# Results for phosphorus-doped crystals: change in volume per atom, distance to the site's neighbours and substitution energy

The table below lists change in volume per atom, distance to the site's neighbours and substitution energy for 13 phosphorus-doped crystals. All values were calculated at the PBE level with VASP 6.6.1.

```
crystal     crystal structure                                                              defect  change in volume (%)  mean distance to neighbours (Å)  substitution energy (eV)
MgZnO2                   R-3m                                           P-doped, cell of 32 atoms                 5.789                           2.3486                       6.7
Ca3SnO                  Pm-3m                                           P-doped, cell of 35 atoms                 4.922                           2.6305                       4.9
WB2                  P6_3/mmc                                           P-doped, cell of 48 atoms                 1.846                           1.8642                       4.5
Zr3O                     R-3c                                           P-doped, cell of 32 atoms                 2.819                           2.4806                       3.8
CaS                      R-3m  P-doped, +1.2% biaxial strain in the (111) plane, cell of 32 atoms                -0.150                           2.9062                       3.3
MgZnSe2                  P3m1                                           P-doped, cell of 36 atoms                -0.301                           2.5195                       2.9
Nb2W3C2N3               P-6m2                                           P-doped, cell of 40 atoms                 2.091                           2.3446                       1.2
CaN2                   I4/mmm                                           P-doped, cell of 24 atoms                 4.660                           1.6112                       0.8
Si7Ge                      Cm                                           P-doped, cell of 32 atoms                -0.968                           2.3581                       0.1
TaSiC2                 P6_3mc                                           P-doped, cell of 32 atoms                 2.881                           2.2714                       0.0
NaLiFe2As2               P4mm                                           P-doped, cell of 24 atoms                -1.478                           2.2070                      -0.7
BaRu2As2               I4/mmm                                           P-doped, cell of 25 atoms                -0.755                           2.3142                      -0.7
MoSiC2                  P-4m2                                           P-doped, cell of 32 atoms                -2.047                           1.8320                      -0.7
```

A larger change in volume per atom mostly goes with a higher substitution energy in this set. A counterexample is P-doped CaN2 against P-doped WB2: its change in volume per atom is larger (4.660 % against 1.846 %), but its substitution energy of 0.8 eV is lower than the 4.5 eV of P-doped WB2. Of the crystals listed, P-doped MgZnO2 has the largest change in volume per atom, at 5.789 %, and P-doped MoSiC2 the smallest, at -2.047 %. The mean change in volume per atom is 4.510 % over the 3 crystals that contain oxygen and 0.578 % over all other entries.